Energy above the bulk and density of states near the Fermi level calculated for sheets that contain sulfur

The table below lists the energy above the bulk and density of states near the Fermi level of 9 sheets that contain sulfur, all calculated with rev-vdW-DF2 in Quantum ESPRESSO 7.5.

| crystal | form | energy above the bulk (J/m²) | DOS within 0.2 eV of the Fermi level (states/eV per atom) |
|---|---|---|---|
| NiSBr | 2 layers | 0.31 | 0.62 |
| Ni2P2Te3S3 | 2 layers | 0.35 | 0.40 |
| HfPtTe2S2 | single layer | 0.38 | 0.32 |
| Ta2PdS6 | 2 layers | 0.38 | 0.15 |
| TiSeS | 2 layers | 0.39 | 0.22 |
| ZrPtTe2S2 | 2 layers | 0.41 | 0.27 |
| TaS2 | 4 layers | 0.43 | 0.51 |
| NbS2 | 5 layers | 0.44 | 0.93 |
| PtSeS | 5 layers | 0.51 | 0.16 |

At the upper end of the range of density of states near the Fermi level lies NbS2 with 0.93 states/eV per atom, and at the lower end Ta2PdS6 with 0.15 states/eV per atom. Within this set, the density of states near the Fermi level does not follow the energy above the bulk in any obvious way. The 3 crystals that contain platinum have a mean density of states near the Fermi level of 0.25 states/eV per atom, compared with 0.47 states/eV per atom for the rest.